# Computed change in volume per atom, substitution energy and maximum gap near the Fermi level of magnesium-doped crystals

The table lists change in volume per atom, substitution energy and maximum gap near the Fermi level for 7 magnesium-doped crystals, all calculated with PBEsol in GPAW 26.7.0.

```
crystal     crystal structure                      defect  change in volume (%)  substitution energy (eV)  max. gap near the Fermi level (eV)
NaH                 rock salt  Mg-doped, cell of 32 atoms                  -0.1                      1.33                                 2.9
CaLiP                   P-62m  Mg-doped, cell of 27 atoms                   0.6                      1.25                                 1.4
AlCuTe2                 I-42d  Mg-doped, cell of 32 atoms                   0.7                     -0.25                                 1.2
GaAlAs2                   R3m  Mg-doped, cell of 28 atoms                   1.0                      0.82                                 0.7
Zn3Cd2S5                  R3m  Mg-doped, cell of 30 atoms                   1.1                     -1.25                                 1.4
Cu2O                    Pn-3m  Mg-doped, cell of 24 atoms                   2.1                     -1.54                                 0.5
CdCu2SnTe4              I-42m  Mg-doped, cell of 32 atoms                   2.5                     -0.90                                 0.4
```

The largest change in volume per atom was found for Mg-doped CdCu2SnTe4, at 2.5 %. The smallest change in volume per atom was that of Mg-doped NaH, at -0.1 %. In most pairs of crystals, the one with the larger change in volume per atom had the lower substitution energy. The comparison of Mg-doped GaAlAs2 with Mg-doped AlCuTe2 ran the other way. With 1.0 % against 0.7 %, Mg-doped GaAlAs2 had the larger change in volume per atom, yet its substitution energy of 0.82 eV was higher than the -0.25 eV of Mg-doped AlCuTe2. The 3 crystals that contain copper had a mean change in volume per atom of 1.8 %, the others one of 0.7 %.

All defects were treated as neutral, with energies referred to atoms exchanged with the pure elements.